Volume per atom, elastic constant C33, maximum zone-centre phonon frequency without LO shift and density for a set of crystals that contain tellurium

The table below lists the volume per atom, elastic constant C33, maximum zone-centre phonon frequency without LO shift and density of 11 crystals that contain tellurium, as calculated with PET-OMAD-S in UPET 0.3.1.

| crystal | structure | volume per atom (Å³) | C33 (GPa) | max. phonon at Γ, no LO shift (cm⁻¹) | density (g/cm³) |
|---|---|---|---|---|---|
| Rb2HgSnTe4 | I-42m | 35.03 | 38.20 | 184.4 | 5.9 |
| Hg3Pb3TeSe2S3 | P31m | 31.47 | 42.20 | 283.2 | 7.1 |
| CdAg2GeTe4 | I-42m | 31.39 | 57.27 | 215.1 | 6.0 |
| BeHg4Te4Se | R3m | 30.87 | 82.63 | 460.8 | 7.5 |
| Cd3TeSeS | P3m1 | 28.87 | 80.88 | 262.1 | 5.5 |
| ZnCdTeSe | P3m1 | 28.09 | 92.79 | 183.3 | 5.7 |
| BeCd3TeSe3 | P3m1 | 26.60 | 103.67 | 492.5 | 5.5 |
| Zn4Te3Se | R3m | 26.58 | 95.86 | 217.2 | 5.6 |
| BePbTeS | R3m | 22.43 | 92.71 | 583.5 | 7.0 |
| ScNbTe2 | P-3m1 | 22.28 | 180.00 | 231.5 | 7.3 |
| Zn7Te6Se | R-3m | 22.01 | 86.54 | 153.5 | 7.0 |

A higher elastic constant C33 is generally accompanied by a smaller volume per atom in this table. The tendency does not hold in every case. Compare BeCd3TeSe3 and Zn7Te6Se: the former has the higher elastic constant C33 (103.67 GPa against 86.54 GPa), but its volume per atom is larger (26.60 Å³ against 22.01 Å³). Although the elastic constant C33 of ZnCdTeSe, 92.79 GPa, is close to that of BePbTeS, 92.71 GPa, their volumes per atom differ clearly: 28.09 Å³ against 22.43 Å³. Calculations of this kind leave open whether every one of these crystals can be made, and some of them exist only on paper.